Change in volume per atom and distance to the site's neighbours of point defects in crystals that contain aluminium

Each row holds one of 13 point defects in crystals that contain aluminium, with its change in volume per atom and distance to the site's neighbours as calculated by PET-OMat-S+D3(BJ) in UPET 0.3.1.

| crystal | crystal structure | defect | change in volume (%) | mean distance to neighbours (Å) |
|---|---|---|---|---|
| AlGaCu2S4 | I-4 | Si-doped, cell of 32 atoms | -0.6 | 2.17 |
| AlN | P6_3/mmc | Er-doped, cell of 32 atoms | 4.7 | 2.16 |
| AlGa4In3Se8 | P3m1 | 8.33% Hg | 0.5 | 2.71 |
| AlIn3O6 | R3 | Cd-doped, cell of 40 atoms | 0.4 | 2.34 |
| YAlGaN3 | Cc | 25% Sn | 2.4 | 2.05 |
| Sc3AlN4 | C2/m | 8.33% Ti | -1.5 | 2.12 |
| ScAlGa2N4 | P-42m | 25% C | 2.6 | 2.03 |
| Sc2AlN3 | C2/m | 8.33% O | 1.2 | 2.30 |
| Sc4Al3N7 | Immm | 7.14% C | 1.1 | 2.11 |
| AlAgS2 | P3m1 | 5.56% P | 0.5 | 2.47 |
| Al2GaInO6 | Cm | Cl-doped, cell of 30 atoms | 4.9 | 2.47 |
| Al2SeS | P-6m2 | 12.5% P | -0.7 | 2.30 |
| AlPS4 | I222 | 25% I | 13.9 | 2.84 |

Across these crystals, the change in volume per atom and the distance to the site's neighbours do not relate in any obvious pattern. The table's largest distance to the site's neighbours belongs to AlPS4 with 25% I (2.84 Å), its smallest to ScAlGa2N4 with 25% C (2.03 Å).